Crystals of space group Pmn2_1 that contain nitrogen: lattice parameter c, mean nearest-neighbour distance and density

Table of lattice parameter c, mean nearest-neighbour distance and density for 12 crystals of space group Pmn2_1 that contain nitrogen. The calculations were done in VASP with rev-vdW-DF2.

```
crystal,c (Å),mean nearest-neighbour distance (Å),density (g/cm³)
Al2NCl,4.489,2.0989,2.5
SiCN2,6.141,1.5409,3.1
NbNCl,5.021,2.0862,4.2
Ga2NCl,4.411,2.1774,4.4
Ge2NCl,4.216,2.1507,4.5
NbBrN,4.937,2.1420,4.8
Ge2NF,4.206,2.0577,5.0
Ge2BrN,4.201,2.1774,5.1
In2NCl,5.026,2.3736,5.3
Ge2IN,4.201,2.2090,5.5
Sn2NF,4.674,2.2500,6.0
Tl2NCl,6.108,2.5583,7.9
```

We see no clear connection between lattice parameter c and density for these crystals. With lattice parameter c values of 6.141 Å and 6.108 Å, SiCN2 and Tl2NCl are almost level, yet their densities differ clearly (3.1 g/cm³ against 7.9 g/cm³).